**Results for point defects in crystals that contain aluminium: change in volume per atom, distance to the site's neighbours and gap between filled and empty levels**

The table below contains 10 point defects in crystals that contain aluminium, together with their change in volume per atom, distance to the site's neighbours and gap between filled and empty levels as calculated in VASP 6.6.1 with HSE06.

| crystal | crystal structure | defect | change in volume (%) | mean distance to neighbours (Å) | gap between filled and empty levels (eV) |
|---|---|---|---|---|---|
| AlInAs2 | P3m1 | Mg-doped, cell of 36 atoms | 0.66 | 2.599 | 0.0 |
| AlAs | zinc blende | 12.5% Bi | 4.37 | 2.623 | 1.4 |
| Ti4AlN3 | P6_3/mmc | 16.7% C | 0.84 | 2.115 | 0.0 |
| AlAgO2 | P6_3/mmc | In-doped, cell of 32 atoms | 4.21 | 2.100 | 2.7 |
| AlP | zinc blende | Sb-doped, cell of 54 atoms | 1.38 | 2.564 | 2.1 |
| AlCdAsSe | R3m | Hg-doped, cell of 28 atoms | 1.80 | 2.665 | 0.0 |
| Al2O3 | R-3c | Cu-doped, cell of 40 atoms | 0.69 | 1.966 | 3.1 |
| Mg2AlAgTe4 | I-42m | As-doped, cell of 40 atoms | −1.56 | 2.562 | 0.0 |
| AlF3 | R-3c | O-doped, cell of 32 atoms | 0.21 | 1.850 | 3.9 |
| AlCuO2 | P6_3/mmc | Pd-doped, cell of 32 atoms | 0.60 | 1.989 | 1.0 |

The 3 crystals that contain arsenic have a mean gap between filled and empty levels of 0.5 eV, while the others have a mean of 1.8 eV. The table shows a tendency for the distance to the site's neighbours to be smaller in crystals whose gap between filled and empty levels is larger. The tendency does not hold for every pair. For AlAs with 12.5% Bi, the gap between filled and empty levels is larger than for Ti4AlN3 with 16.7% C (1.4 eV and 0.0 eV), but the distance to the site's neighbours is larger (2.623 Å and 2.115 Å).